### Crystals of space group C222 that contain germanium: lattice parameter b and volume per atom

We calculated the lattice parameter b and volume per atom of 15 crystals of space group C222 that contain germanium with PBEsol, using Quantum ESPRESSO 7.5. The results are listed below.

| crystal | b (Å) | volume per atom (Å³) |
|---|---|---|
| Ge2BiSb3Se8 | 11.209 | 25.753 |
| ZrGe2O6 | 10.234 | 19.351 |
| Zr2TiGeO8 | 10.159 | 12.577 |
| Hf2GeO6 | 10.084 | 21.904 |
| Ti4GeSnO12 | 9.894 | 19.714 |
| TiGe2O6 | 9.738 | 17.702 |
| HfTi2VSi4Ge4 | 8.671 | 14.773 |
| Ti2SiGe3 | 8.449 | 15.064 |
| Ta3Si4Ge2 | 8.364 | 14.781 |
| TiTaSi3Ge | 8.327 | 14.437 |
| W2MoGe6 | 8.309 | 14.917 |
| Ti2NbSi4Ge2 | 8.271 | 14.527 |
| Ti2TaSi4Ge2 | 8.265 | 14.496 |
| Ti2MoSi4Ge2 | 8.217 | 14.099 |
| Ti2VSi4Ge2 | 8.172 | 13.886 |

The volume per atom and the lattice parameter b tend to rise together: a larger volume per atom usually comes with a larger lattice parameter b. W2MoGe6 and Zr2TiGeO8 run counter to this tendency. The volume per atom of W2MoGe6 (14.917 Å³) exceeds that of Zr2TiGeO8 (12.577 Å³), whereas the lattice parameter b of W2MoGe6 (8.309 Å) is smaller than that of Zr2TiGeO8 (10.159 Å). The mean volume per atom is 14.508 Å³ among the 8 crystals that contain silicon and 18.845 Å³ among the rest.